For 14 crystals of space group Cm, the table gives the density of states near the Fermi level and density. These are calculated values, obtained with rev-vdW-DF2 in CP2K.

\begin{tabular}{lrr}
\hline
crystal & DOS within 0.2 eV of the Fermi level (states/eV per atom) & density (g/cm³) \\
\hline
NbWTe2S2 & 0.74 & 7.376 \\
TaNbSe2S2 & 0.70 & 6.533 \\
NbMoTe4 & 0.62 & 7.144 \\
NbMoSe4 & 0.59 & 6.486 \\
NbWTe4 & 0.57 & 8.098 \\
NbWSe4 & 0.53 & 7.614 \\
NbWSe2S2 & 0.52 & 6.908 \\
NbSnSe2S2 & 0.45 & 4.864 \\
ReMoSe4 & 0.44 & 7.944 \\
Zr2VWN4 & 0.42 & 8.956 \\
NbVW2Si5 & 0.32 & 8.481 \\
NbW2CN2 & 0.31 & 13.251 \\
NbW2Si5Sn & 0.29 & 8.730 \\
NbW2Si5Ge & 0.26 & 8.632 \\
\hline
\end{tabular}

In most of the table, the density of states near the Fermi level falls as the density rises, so that a higher density tends to come with a lower density of states near the Fermi level. NbWTe2S2 and NbSnSe2S2 go against this. Although NbWTe2S2 has the higher density of the two (7.376 g/cm³ and 4.864 g/cm³), its density of states near the Fermi level of 0.74 states/eV per atom is higher than the 0.45 states/eV per atom of NbSnSe2S2. Of all the crystals in the table, NbW2CN2 has the highest density, 13.251 g/cm³, and NbSnSe2S2 the lowest, 4.864 g/cm³.

It should be remembered that not all of these crystals are known to be makeable. Calculations of this kind cannot settle that, and some exist only on paper.